Here we look at 8 crystals of four elements. For each one, the table gives the formation energy and effective hole mass as calculated with PBE using GPAW.

```
crystal      structure  formation energy (eV/atom)  hole mass (mₑ)
Na4Ag2SbAs        Amm2                       -0.38            0.41
Ga2Tl2Te3Se       Pma2                       -0.41            0.57
ZnCd3Te3Se         R3m                       -0.49            0.18
Mg2ZnCdO4         P3m1                       -1.89            1.11
RbCa4AsO3        P-6m2                       -1.90            2.09
Na2TaNbO6         P4/m                       -2.57            1.70
CaZr2SnO6         Pmm2                       -2.84            1.44
Ba2HfTiO6       P4/mmm                       -3.17            1.25
```

One trend stands out: when the formation energy is higher, the effective hole mass is in most cases smaller. Exceptions do occur, such as RbCa4AsO3 compared with Ba2HfTiO6. With -1.90 eV/atom against -3.17 eV/atom, RbCa4AsO3 has the higher formation energy, but its effective hole mass (2.09 mₑ) is larger than that of Ba2HfTiO6 (1.25 mₑ). A quick scan shows that the formation energy ranges from -3.17 eV/atom for Ba2HfTiO6 up to -0.38 eV/atom for Na4Ag2SbAs. Compare Mg2ZnCdO4 and RbCa4AsO3: their formation energy is nearly the same (-1.89 eV/atom and -1.90 eV/atom), but their effective hole mass differs clearly (1.11 mₑ and 2.09 mₑ). Of the crystals listed, 5 contain oxygen. Their mean formation energy is -2.47 eV/atom, while the others have a mean of -0.43 eV/atom.